**Calculated density of states near the Fermi level and density for crystals of space group P6/mmm**

The table below lists the density of states near the Fermi level and density of 11 crystals of space group P6/mmm, all calculated with vdW-DF-cx in SIESTA 5.4.2.

| crystal | DOS within 0.2 eV of the Fermi level (states/eV per atom) | density (g/cm³) |
|---|---|---|
| CaPd5 | 0.88 | 8.98 |
| VP2 | 0.90 | 4.79 |
| VB2 | 0.40 | 5.14 |
| ScBe5 | 0.26 | 2.39 |
| YRu3Si2 | 0.97 | 7.76 |
| In2Tl | 0.47 | 8.69 |
| LuPt5 | 0.75 | 17.98 |
| LaPd5 | 0.83 | 10.30 |
| ZrBe5 | 0.26 | 3.61 |
| ZnBe5 | 0.15 | 3.29 |
| MgB2 | 0.24 | 2.61 |

Going up in density, the density of states near the Fermi level mostly goes up as well: a higher density tends to come with a higher density of states near the Fermi level. LuPt5 and YRu3Si2 go against it. The density of LuPt5 is higher than that of YRu3Si2 (17.98 g/cm³ and 7.76 g/cm³), but the density of states near the Fermi level of LuPt5 is lower: 0.75 states/eV per atom compared with 0.97 states/eV per atom.